### Crystals of space group P-4m2 that contain antimony: lattice thermal conductivity at 300 K, lattice parameter a and Poisson's ratio

Below are 8 crystals of space group P-4m2 that contain antimony with their lattice thermal conductivity at 300 K, lattice parameter a and Poisson's ratio. Each value was computed in VASP 6.6.1 at the PBEsol level.

```
crystal,lattice thermal conductivity at 300 K (W/(m K)),a (Å),Poisson's ratio
In2SbP,12,4.3813,0.30
GaInSb2,12,4.4638,0.28
InAlSb2,13,4.4841,0.28
Al3InSb2As2,20,4.2642,0.28
Ga2SbP,24,4.0759,0.25
GaAlSb2,33,4.3493,0.26
B2SbP,186,3.4317,0.17
B2SbAs,279,3.5372,0.17
```

In most cases, where the Poisson's ratio is higher, the lattice thermal conductivity at 300 K is lower. Compare GaAlSb2 and Ga2SbP. GaAlSb2 has the higher Poisson's ratio, 0.26 against 0.25. Its lattice thermal conductivity at 300 K, 33 W/(m K), is still higher than the 24 W/(m K) of Ga2SbP.